### Calculated transverse speed of sound, minimum optical phonon frequency and shear modulus of crystals that contain molybdenum

The table lists transverse speed of sound, minimum optical phonon frequency and shear modulus for 9 crystals that contain molybdenum. All values were calculated with PBEsol in the unnamed plane-wave code.

<table>
<tr><th>crystal</th><th>structure</th><th>transverse speed of sound (km/s)</th><th>min. optical phonon at Γ (cm⁻¹)</th><th>shear modulus (GPa)</th></tr>
<tr><td>NiMo3</td><td>Cu3Au type</td><td>2.91</td><td>190.2</td><td>86.8</td></tr>
<tr><td>AlRu2Mo3</td><td>P4/mmm</td><td>3.46</td><td>92.8</td><td>117.6</td></tr>
<tr><td>Zr3Mo3C2N4</td><td>P-3m1</td><td>3.58</td><td>-93.6</td><td>100.0</td></tr>
<tr><td>NbMo2N3</td><td>I4/mmm</td><td>3.94</td><td>-74.0</td><td>136.9</td></tr>
<tr><td>WMoN2</td><td>Pmc2_1</td><td>4.26</td><td>74.3</td><td>234.0</td></tr>
<tr><td>AlMo2B2</td><td>Cmmm</td><td>4.44</td><td>214.0</td><td>144.1</td></tr>
<tr><td>TaMoN2</td><td>P6_3/mmc</td><td>4.61</td><td>114.0</td><td>263.2</td></tr>
<tr><td>W2MoSi6</td><td>C2/m</td><td>4.74</td><td>129.4</td><td>196.4</td></tr>
<tr><td>VMoC2</td><td>R-3m</td><td>5.19</td><td>104.2</td><td>201.8</td></tr>
</table>

At 214.0 cm⁻¹, the minimum optical phonon frequency of AlMo2B2 is the highest in the table. The lowest is that of Zr3Mo3C2N4, at -93.6 cm⁻¹. No clear relation between the minimum optical phonon frequency and the transverse speed of sound is seen in this table. A mean minimum optical phonon frequency of 5.2 cm⁻¹ is found for the 4 crystals that contain nitrogen, against 146.1 cm⁻¹ for the rest.

Negative frequencies in the table denote imaginary modes. They indicate that the structure is not stable in this form.